## Maximum gap near the Fermi level and maximum atomic spin moment for point defects in crystals that contain tellurium

For 11 point defects in crystals that contain tellurium, the maximum gap near the Fermi level and maximum atomic spin moment were calculated in VASP at the HSEsol level and are listed in the table. Structure relaxation was done earlier, with r2SCAN.

| crystal | crystal structure | defect | max. gap near the Fermi level (eV) | max. spin moment of an atom (μB) |
|---|---|---|---|---|
| Cd2TeSe | Pmn2_1 | 12.5% Bi | 0.27 | 0.39 |
| ScSbTe2Se | – | Te-on-Sb antisite, sheet, cell of 35 atoms | 0.63 | 0.24 |
| GaInTe2 | – | 11.1% Ge, sheet | 0.75 | 0.15 |
| CrSiTe3 | – | Fe-doped, sheet, cell of 30 atoms | 0.84 | 3.44 |
| MgHgTeSe | R3m | Mg-on-Te antisite, cell of 28 atoms | 0.88 | 0.10 |
| MgCdTe2 | P3m1 | Bi-doped, cell of 36 atoms | 1.07 | 0.36 |
| GaInAg2Te4 | I-4 | Ti-doped, cell of 40 atoms | 1.10 | 0.92 |
| ZnCdTe2 | P-4m2 | 12.5% Bi | 1.30 | 0.03 |
| LiMn2InTe4 | I-42m | In-on-Mn antisite, cell of 32 atoms | 1.30 | 4.42 |
| Cs2MnTe2 | C2/c | Ba-doped, cell of 30 atoms | 2.52 | 4.43 |
| MgTe | wurtzite | H interstitial, cell of 37 atoms | 2.89 | 0.09 |

The maximum atomic spin moment is largest for Ba-doped Cs2MnTe2 and smallest for ZnCdTe2 with 12.5% Bi, with values of 4.43 μB and 0.03 μB. In this set, the maximum gap near the Fermi level does not follow the maximum atomic spin moment in any clear way.